# Crystals that contain titanium: mean nearest-neighbour distance, minimum optical phonon frequency, maximum zone-centre phonon frequency without LO shift and density

Using LAMMPS and rigid-ion Morse, I worked out the mean nearest-neighbour distance, minimum optical phonon frequency, maximum zone-centre phonon frequency without LO shift and density of 13 crystals that contain titanium. The results are gathered in the table.

| crystal | mean nearest-neighbour distance (Å) | min. optical phonon at Γ (cm⁻¹) | max. phonon at Γ, no LO shift (cm⁻¹) | density (g/cm³) |
|---|---|---|---|---|
| MgTiO3 (I4/mcm) | 1.983 | −224.09 | 944.56 | 3.77 |
| TiSiO4 (Ima2) | 1.663 | −35.08 | 1017.32 | 1.72 |
| BaSr2Ti3O9 (P-3m1) | 2.134 | 122.56 | 787.66 | 5.39 |
| TiSiGe2O8 (Cmmm) | 1.873 | 205.93 | 968.05 | 5.14 |
| BaTiAl2O6 (P4/mmm) | 2.016 | −245.20 | 855.52 | 5.18 |
| Ti2SnO6 (C222) | 1.794 | 19.43 | 947.06 | 2.77 |
| TiO2 (Pbcn) | 1.911 | 222.10 | 853.37 | 4.25 |
| TiSiO4 (Pmma) | 1.663 | −56.82 | 1058.49 | 1.94 |
| SrCaTi2O6 (Fm-3m) | 2.104 | −95.88 | 898.79 | 4.52 |
| Mg4ZrTiO8 (C2/m) | 1.994 | 154.55 | 840.58 | 3.75 |
| TiSn3O8 (Immm) | 2.000 | 130.23 | 878.80 | 6.35 |
| Ba3TiSn2O9 (P4/mmm) | 2.191 | 89.70 | 680.74 | 6.83 |
| ZrTiO4 (I-4m2) | 1.975 | 210.38 | 939.06 | 4.35 |

As a rule of thumb, the maximum zone-centre phonon frequency without LO shift and the mean nearest-neighbour distance pull in opposite directions here: where the maximum zone-centre phonon frequency without LO shift is higher, the mean nearest-neighbour distance tends to be smaller. The tendency does not hold for SrCaTi2O6 compared with TiO2. Although the maximum zone-centre phonon frequency without LO shift of SrCaTi2O6 is higher (898.79 cm⁻¹ against 853.37 cm⁻¹), its mean nearest-neighbour distance, 2.104 Å, is larger than the 1.911 Å of TiO2. The negative numbers among these phonon frequencies stand for imaginary ones. Their presence means this form of the structure is not stable.